### Computed density of states near the Fermi level and maximum atomic spin moment for single layers

Below are 9 single layers. The density of states near the Fermi level and maximum atomic spin moment shown for them are AM05 results from SIESTA.

| crystal | DOS within 0.2 eV of the Fermi level (states/eV per atom) | max. spin moment of an atom (μB) |
|---|---|---|
| CrCoS2Br2 | 0.25 | 2.714 |
| MnCrS2Br2 | 0.42 | 3.551 |
| CrNiS2Br2 | 0.46 | 2.695 |
| Mn2GeO2 | 0.53 | 2.789 |
| HfMoTe2Se2 | 0.60 | 0.001 |
| FeCl2 | 0.80 | 3.549 |
| VClO | 0.87 | 1.894 |
| CoRuCl6 | 0.93 | 0.498 |
| FeClO | 1.01 | 3.385 |

In the table, FeClO has the highest density of states near the Fermi level. That value is 1.01 states/eV per atom. At the other end sits CrCoS2Br2, with 0.25 states/eV per atom. The maximum atomic spin moment and the density of states near the Fermi level do not track each other here. Knowing one tells you little about the other.

Take MnCrS2Br2 and FeCl2. The maximum atomic spin moment barely differs, 3.551 μB versus 3.549 μB. The density of states near the Fermi level does differ, 0.42 states/eV per atom versus 0.80 states/eV per atom. Look at the 4 crystals that contain chlorine. On average their density of states near the Fermi level is 0.90 states/eV per atom. For the rest it is 0.45 states/eV per atom.